## Table of density of states near the Fermi level and work function for films that contain titanium

Below are the density of states near the Fermi level and work function for 9 films that contain titanium. I obtained every value from PBE calculations run in SIESTA. Before these calculations, the structures had been relaxed with PBEsol.

| crystal | crystal structure | film | DOS within 0.2 eV of the Fermi level (states/eV per atom) | work function (eV) |
|---|---|---|---|---|
| TiNbCN(110) | P4/mmm | 6.5 Å | 0.39 | 3.131 |
| TiNbO4(010) | Cmmm | 13.5 Å | 0.55 | 4.332 |
| Ti5Al2Sb8(101) | – | 11 Å, Al at the surface | 0.56 | 3.819 |
| TiAl2W3C2(11-20) | P3m1 | 7.5 Å | 0.60 | 3.677 |
| TiNbRu2(110) | P4/mmm | 8.6 Å | 0.77 | 4.112 |
| Ti2SiGe(010) | P-6m2 | 5.2 Å | 0.87 | 3.524 |
| TiPt(001) | Pmma | 14.5 Å | 1.00 | 3.441 |
| TiMoN(110) | I4_1md | 4.4 Å | 1.01 | 3.193 |
| Ti2W3(100) | C2/m | 19.3 Å | 1.09 | 3.954 |

The values of work function do not follow the density of states near the Fermi level in any obvious way. The work function ranges from 3.131 eV for TiNbCN(110) to 4.332 eV for TiNbO4(010).